**Calculated maximum zone-centre phonon frequency without LO shift and elastic constant C33 for crystals of space group P3m1 that contain arsenic**

The maximum zone-centre phonon frequency without LO shift and elastic constant C33 shown here were obtained from r2SCAN calculations in VASP for 11 crystals of space group P3m1 that contain arsenic.

| crystal | max. phonon at Γ, no LO shift (cm⁻¹) | C33 (GPa) |
|---|---|---|
| Al3As2P | 435.2 | 163.4 |
| Ga2SbAs | 252.7 | 135.5 |
| AlGa2As3 | 370.8 | 156.7 |
| Al4SbAs2P | 437.4 | 156.2 |
| AlInAs2 | 350.5 | 139.5 |
| AlTlAsP | 371.5 | 136.4 |
| AlInAsP | 413.3 | 153.1 |
| Ga2InAs3 | 259.4 | 137.6 |
| AlInSbAs | 308.5 | 120.5 |
| Al3AsP2 | 443.8 | 172.1 |
| Al3SbAs2 | 372.2 | 138.8 |

The elastic constant C33 ranged from 120.5 GPa for AlInSbAs to 172.1 GPa for Al3AsP2. Crystals with a higher maximum zone-centre phonon frequency without LO shift tended to have a higher elastic constant C33 as well. This did not hold for AlTlAsP and AlInAs2. The maximum zone-centre phonon frequency without LO shift of AlTlAsP was higher, 371.5 cm⁻¹ against 350.5 cm⁻¹, yet its elastic constant C33 was lower, 136.4 GPa against 139.5 GPa. Averaged over the 5 crystals that contain phosphorus, the elastic constant C33 was 156.2 GPa. For the other crystals it was 138.1 GPa.